The 13 point defects in crystals that contain oxygen in this table are compared by maximum atomic spin moment and maximum gap near the Fermi level. The calculations used DD-RSH-CAM and were run in the unnamed code. The crystal structures were relaxed beforehand with HSE06.

| crystal | crystal structure | defect | max. spin moment of an atom (μB) | max. gap near the Fermi level (eV) |
|---|---|---|---|---|
| Li7TaO6 | R3 | Zn-doped, cell of 28 atoms | 0.11 | 4.26 |
| PbTiO3 | P2_1/m | Bi-doped, cell of 30 atoms | 0.18 | 2.45 |
| ZrSiO4 | I4_1/amd | As-doped, cell of 48 atoms | 0.34 | 3.21 |
| In2Ge2O7 | C2/m | B-doped, cell of 33 atoms | 0.45 | 4.30 |
| Ba2In2O5 | Ima2 | P-doped, cell of 36 atoms | 0.50 | 2.40 |
| NbInO4 | P2/c | P-doped, cell of 24 atoms | 0.50 | 2.83 |
| In2Si2O7 | C2/m | B-doped, cell of 44 atoms | 0.75 | 5.54 |
| Ba2SnO4 | I4/mmm | V-doped, cell of 35 atoms | 0.89 | 5.91 |
| ZrO2 | P2_1/c | Ru-doped, cell of 24 atoms | 1.37 | 3.81 |
| In2O3 | R-3c | 25% Cu | 1.39 | 4.43 |
| SnO2 | Pbcn | 12.5% Mn | 3.08 | 4.79 |
| MnNiHO3 | Cmc2_1 | Ag-doped, cell of 24 atoms | 3.57 | 2.83 |
| Nb2O5 | C2/c | Fe-doped, cell of 28 atoms | 3.88 | 1.82 |

The table shows no clear relation between maximum atomic spin moment and maximum gap near the Fermi level. Of the crystals listed, V-doped Ba2SnO4 has the largest maximum gap near the Fermi level, 5.91 eV, and Fe-doped Nb2O5 has the smallest, 1.82 eV.